### Table of maximum shift of a host atom and density of states near the Fermi level for boron interstitials

The table holds maximum shift of a host atom and density of states near the Fermi level for 21 boron interstitials. The values come from r2SCAN calculations run in the unnamed code.

```
crystal     crystal structure                                                                      defect  max. shift of a host atom (Å)  DOS within 0.4 eV of the Fermi level (states/eV per atom)
YB6                     Pm-3m                                            B interstitial, cell of 29 atoms                          0.558                                                        0.1
AlNi                CsCl type                                            B interstitial, cell of 33 atoms                          0.392                                                        0.4
Cu4Pd                    I4/m                                            B interstitial, cell of 31 atoms                          0.131                                                        0.3
HfTiMo2Si4               C2/m                                            B interstitial, cell of 33 atoms                          0.269                                                        0.3
TiNbB2                   Amm2                                            B interstitial, cell of 29 atoms                          0.446                                                        0.3
WMoB                     P3m1                                            B interstitial, cell of 28 atoms                          0.078                                                        0.4
Ta2VB6                   R-3m                                            B interstitial, cell of 37 atoms                          0.759                                                        0.4
Cu2H                     R-3m                                            B interstitial, cell of 37 atoms                          0.215                                                        0.2
V15Ru                   Pm-3m                                            B interstitial, cell of 33 atoms                          0.533                                                        1.2
PdTe2               CdI2 type                                            B interstitial, cell of 28 atoms                          1.396                                                        0.5
ThIr2Si2               P4/nmm                                            B interstitial, cell of 31 atoms                          0.325                                                        0.4
ZrBe5                  P6/mmm                                            B interstitial, cell of 55 atoms                          0.720                                                        0.2
Al3Rh2Ru               P4/mmm                                            B interstitial, cell of 25 atoms                          0.488                                                        0.2
PdGe                     Pnma                                            B interstitial, cell of 33 atoms                          0.301                                                        0.3
TiSi                     Pnma                                            B interstitial, cell of 33 atoms                          0.229                                                        0.4
NiTe                NiAs type  B interstitial, +0.5% biaxial strain in the (0001) plane, cell of 33 atoms                          0.987                                                        0.6
GaFe3Ge2               P6/mmm                                            B interstitial, cell of 37 atoms                          0.369                                                        0.5
AlNi7                   Fm-3m                                            B interstitial, cell of 33 atoms                          0.334                                                        0.9
Be                        hcp                                            B interstitial, cell of 73 atoms                          0.438                                                        0.1
ThNi2             cubic Laves                                            B interstitial, cell of 25 atoms                          0.388                                                        0.9
ZrNb3B8                P6/mmm                                            B interstitial, cell of 25 atoms                          0.274                                                        0.3
```

The largest maximum shift of a host atom in the table belongs to the B interstitial in PdTe2 (1.396 Å), the smallest to the B interstitial in WMoB (0.078 Å). Density of states near the Fermi level does not follow maximum shift of a host atom in any clear way across these crystals.